Below are the density of states near the Fermi level and maximum atomic spin moment of 7 point defects in crystals that contain cobalt, all calculated with WC using GPAW. The geometries come from a prior relaxation carried out with PBE.

| crystal | crystal structure | defect | DOS within 0.4 eV of the Fermi level (states/eV per atom) | max. spin moment of an atom (μB) |
|---|---|---|---|---|
| Fe3Co2Pt | P2/m | 25% Ni | 0.88 | 2.8 |
| FeCo3Ni3Pt | P4mm | 16.7% Cu, −1.5% biaxial strain in the (001) plane | 1.11 | 2.7 |
| AlCo3Pt2 | P2/m | 25% Zn | 1.17 | 1.5 |
| VCo2Sn | Heusler | 25% Al | 0.84 | 1.4 |
| VFeCoGe | F-43m | Ta-doped, cell of 32 atoms | 0.69 | 1.0 |
| CoSe2 | Pa-3 | 12.5% Te | 0.69 | 0.6 |
| SrCo2As2 | I4/mmm | 25% Si | 0.69 | 0.5 |

The density of states near the Fermi level and the maximum atomic spin moment tend to move together in this set: crystals with a higher density of states near the Fermi level usually have a larger maximum atomic spin moment. An exception to this is AlCo3Pt2 with 25% Zn. Its density of states near the Fermi level (1.17 states/eV per atom) is higher than that of Fe3Co2Pt with 25% Ni (0.88 states/eV per atom), yet its maximum atomic spin moment (1.5 μB) is smaller than the 2.8 μB of Fe3Co2Pt with 25% Ni.